Outward shift of the neighbours and maximum shift of a host atom of point defects in crystals that contain carbon

For 9 point defects in crystals that contain carbon, outward shift of the neighbours and maximum shift of a host atom were calculated with GFN1-xTB, using tblite 0.8.0. The table gives the results.

```
crystal,crystal structure,defect,mean outward shift of neighbours (Å),max. shift of a host atom (Å)
Ti4C3N,R-3m,"N-on-C antisite (site 2 of 2), cell of 32 atoms",0.00,0.014
Ti2VCN2,P3m1,"N vacancy (next to 6 Ti), cell of 23 atoms",0.00,0.023
TiC,rock salt,"Ti vacancy, cell of 31 atoms",0.07,0.066
Ti5CN4,C2/m,"N vacancy (site 1 of 2), cell of 29 atoms",-0.04,0.070
HfTi4C2N3,Cm,"N vacancy (site 1 of 3), cell of 29 atoms",-0.02,0.070
V3CN2,P-3m1,"V vacancy (next to 6 N), cell of 23 atoms",0.10,0.108
SiC4,R3m,"C vacancy (site 4 of 8), cell of 39 atoms",0.15,0.208
Si4Ge2SnC3,P3m1,"Si-on-C antisite (next to 3 Si and 1 Sn), cell of 30 atoms",0.27,0.285
Ge5C,P-62m,"C vacancy, cell of 35 atoms",0.44,0.437
```

As a rule, where the outward shift of the neighbours is larger, the maximum shift of a host atom is larger too. Against the trend, the N-on-C antisite in Ti4C3N has a larger outward shift of the neighbours than the N vacancy in Ti5CN4, 0.00 Å against -0.04 Å, and a maximum shift of a host atom that is smaller, 0.014 Å against 0.070 Å. Mean maximum shift of a host atom: 0.049 Å for the 5 crystals that contain titanium, 0.260 Å for the others.